## Density and mean nearest-neighbour distance across crystals that contain iron

This table covers 12 crystals that contain iron. It shows density and mean nearest-neighbour distance. These were computed with EAM, using LAMMPS. Note on the mass column: it is taken from the formula, not from the calculations.

```
crystal              mean atomic mass (u)  density (g/cm³)  mean nearest-neighbour distance (Å)
FeCoNi2 (Cmmm)                         58              8.7                               2.4991
Fe3CoNi3 (Imm2)                        58              8.5                               2.4912
Fe7Co4Ni3 (P4mm)                       57              8.3                               2.4578
FeNiPt2 (Cmmm)                        126             16.5                               2.5985
FeNi (Imma)                            57              9.1                               2.4401
Fe7Co5Ni2 (Cmmm)                       57              8.3                               2.4547
FeNi2Cu (P2/m)                         59              8.7                               2.5134
Fe2Co5NiPt8 (I-42m)                   127             16.4                               2.5653
Fe2Co3Pt (Pmm2)                        81             11.5                               2.4913
Fe2CoCu (Cmcm)                         59              8.3                               2.5257
Fe4Co (R-3m)                           56              8.1                               2.4633
FeCo2 (I4/mmm)                         58              8.5                               2.5069
```

There is a tendency here. A higher mean atomic mass mostly means a larger mean nearest-neighbour distance. Compare FeNi with Fe4Co. FeNi has the higher mean atomic mass: 57 u against 56 u. Its mean nearest-neighbour distance is smaller, though: 2.4401 Å against 2.4633 Å.